Listed below are the density, volume per atom and formation energy of 12 crystals of space group C2/m that contain bromine, as calculated with PET-MAD-S 1.6 in UPET 0.3.1. Unlike the other columns, the mean atomic mass was not calculated but taken from the formula.

| crystal | density (g/cm³) | mean atomic mass (u) | volume per atom (Å³) | formation energy (eV/atom) |
|---|---|---|---|---|
| LiAg3Br4 | 5.8 | 81.27 | 23.420 | -0.87 |
| CdSbS2Br | 5.0 | 75.64 | 25.340 | -0.70 |
| NaAg4Br5 | 5.8 | 85.40 | 24.650 | -0.81 |
| Na5Br2Cl3 | 2.7 | 38.11 | 23.712 | -2.02 |
| InCdS2Br | 5.1 | 74.25 | 24.256 | -0.88 |
| Rb12IBr10Cl | 3.8 | 82.79 | 35.725 | -2.06 |
| K5Br2Cl3 | 2.3 | 46.16 | 33.025 | -2.19 |
| CdBiS2Br | 6.1 | 93.08 | 25.410 | -0.78 |
| Na3Li3Br2Cl4 | 2.6 | 32.62 | 20.826 | -2.00 |
| Ta2Br | 13.0 | 147.27 | 18.739 | 0.04 |
| NaLi5Br2Cl4 | 2.6 | 29.94 | 19.004 | -1.99 |
| ZnH8Br2N4 | 3.1 | 19.29 | 10.467 | -0.39 |

- Of all entries, Ta2Br has the highest formation energy (0.04 eV/atom) and K5Br2Cl3 the lowest (-2.19 eV/atom).
- Across the table, a higher formation energy is mostly found in crystals whose density is higher.
- One exception is LiAg3Br4: its density is higher than that of ZnH8Br2N4 (5.8 g/cm³ against 3.1 g/cm³), yet its formation energy is lower, at -0.87 eV/atom against -0.39 eV/atom.